### Films with (11-20) faces: calculated surface energy and mean nearest-neighbour distance

The surface energy and mean nearest-neighbour distance given below for 12 films with (11-20) faces were obtained from PET-OMAD-S calculations performed with UPET 0.3.1.

| crystal | crystal structure | film | surface energy (J/m²) | mean nearest-neighbour distance (Å) |
|---|---|---|---|---|
| ZrHfN2(11-20) | P-6m2 | 9.4 Å | 2.520 | 2.161 |
| ZnSiN2(11-20) | R3m | 6.2 Å | 1.222 | 1.748 |
| Al4Sb3As(11-20) | R3m | 8.5 Å | 0.594 | 2.575 |
| TiTaCN(11-20) | R3m | 9.2 Å | 3.252 | 2.082 |
| Ca2BrCl3(11-20) | P-6m2 | 4.7 Å | 0.110 | 2.652 |
| ZnTe(11-20) | wurtzite | 6.4 Å | 0.298 | 2.578 |
| Zn2TeS(11-20) | R3m | 8.1 Å | 0.251 | 2.359 |
| HgCdTe2(11-20) | R3m | 4.7 Å | 0.181 | 2.744 |
| SiC(11-20) | R-3m | 6.1 Å | 2.529 | 1.662 |
| ZrNbCN(11-20) | P3m1 | 4.7 Å | 2.972 | 2.060 |
| AlInSbN(11-20) | R3m | 5.9 Å | 0.497 | 2.102 |
| Al4SbP3(11-20) | R3m | 4.0 Å | 0.688 | 2.342 |

The mean nearest-neighbour distance ranges from 1.662 Å for SiC(11-20) to 2.744 Å for HgCdTe2(11-20). In most cases, a crystal whose mean nearest-neighbour distance is larger has a surface energy that is lower. The trend does not hold for TiTaCN(11-20) and ZnSiN2(11-20). The mean nearest-neighbour distance is larger for TiTaCN(11-20) (2.082 Å) than for ZnSiN2(11-20) (1.748 Å), but the surface energy of TiTaCN(11-20), 3.252 J/m², is higher than the 1.222 J/m² of ZnSiN2(11-20). Although the mean nearest-neighbour distance is nearly identical for TiTaCN(11-20) (2.082 Å) and AlInSbN(11-20) (2.102 Å), their surface energies differ markedly, at 3.252 J/m² and 0.497 J/m².